## Net spin moments per atom of crystals of the Cu3Au type

This memo covers 9 crystals of the Cu3Au type. Their net spin moments per atom come from PBE calculations run in GPAW 26.7.0 and are given in the table that follows. Keep in mind that the geometries come from an earlier relaxation with PBEsol. Unlike the other columns, the mean atomic mass needs no calculation, since the formula alone determines it.

| crystal | mean atomic mass (u) | net moment per atom (μB) |
|---|---|---|
| Fe3Ni | 56.6 | 1.540 |
| CoCu3 | 62.4 | 0.301 |
| Ni3Pd | 70.6 | 0.582 |
| Co3Ir | 92.3 | 0.995 |
| Co3Au | 93.4 | 1.291 |
| FePd3 | 93.8 | 1.049 |
| NiPd3 | 94.5 | 0.333 |
| MnPt3 | 160.0 | 1.048 |
| CoAu3 | 162.5 | 0.438 |

Comparing the net spin moment per atom column with the mean atomic mass column, we find no clear pattern between the two. Of the crystals listed, Fe3Ni has the largest net spin moment per atom (1.540 μB) and CoCu3 has the smallest net spin moment per atom (0.301 μB). Although the net spin moment per atom of FePd3 (1.049 μB) almost matches that of MnPt3 (1.048 μB), the mean atomic mass does not: 93.8 u against 160.0 u.